I calculated the band gap, ionisation energy and surface energy for 14 films with (110) faces with PBE, using GPAW with local orbitals, and list the results below.

\begin{tabular}{lrrrrr}
\hline
crystal & crystal structure & film & band gap (eV) & ionisation energy (eV) & surface energy (J/m²) \\
\hline
CuSe2(110) & Pa-3 & 4.4 Å & 0.30 & 5.19 & 0.45 \\
GePb(110) & zinc blende & 4.5 Å & 0.38 & 4.24 & 0.44 \\
InAs(110) & zinc blende & 13.1 Å & 0.56 & 4.75 & 0.49 \\
GaSb(110) & zinc blende & 8.8 Å & 0.60 & 4.39 & 0.47 \\
AgIO4(110) & I-42m & 3.7 Å & 1.27 & 6.84 & 0.25 \\
MgSnAs2(110) & I-42d & 4.3 Å & 1.27 & 5.37 & 0.50 \\
LiCuH2(110) & I-42d & 9.0 Å & 1.73 & 4.03 & 0.69 \\
CdS(110) & zinc blende & 6.3 Å & 1.79 & 5.94 & 0.46 \\
SiGeO4(110) & I4\_1md & 6.5 Å & 2.71 & 8.24 & 0.94 \\
AlCuS2(110) & I-42d & 3.8 Å & 2.75 & 5.68 & 0.46 \\
LiI(110) & rock salt & 8.5 Å & 3.80 & 5.79 & 0.21 \\
ScPO4(110) & I4\_1/amd & 4.7 Å & 3.86 & 7.70 & 0.76 \\
SiO2(110) & I-4 & 6.3 Å & 3.88 & 7.85 & 1.55 \\
NaCl(110) & rock salt & 8.0 Å & 4.22 & 6.35 & 0.36 \\
\hline
\end{tabular}

I see a general tendency for ionisation energy and band gap to increase together. The tendency does not hold for CuSe2(110) and LiCuH2(110). Although CuSe2(110) has the higher ionisation energy, 5.19 eV compared with 4.03 eV, its band gap of 0.30 eV is smaller than the 1.73 eV of LiCuH2(110).

AgIO4(110) and AlCuS2(110) likewise go against the tendency. Although AgIO4(110) has the higher ionisation energy of the two, at 6.84 eV versus 5.68 eV for AlCuS2(110), its band gap of 1.27 eV is smaller than that of AlCuS2(110), which is 2.75 eV. I find the largest value of ionisation energy for SiGeO4(110), 8.24 eV, and the smallest for LiCuH2(110), 4.03 eV. The 4 crystals that contain oxygen have a mean ionisation energy of 7.66 eV, against 5.17 eV for the others.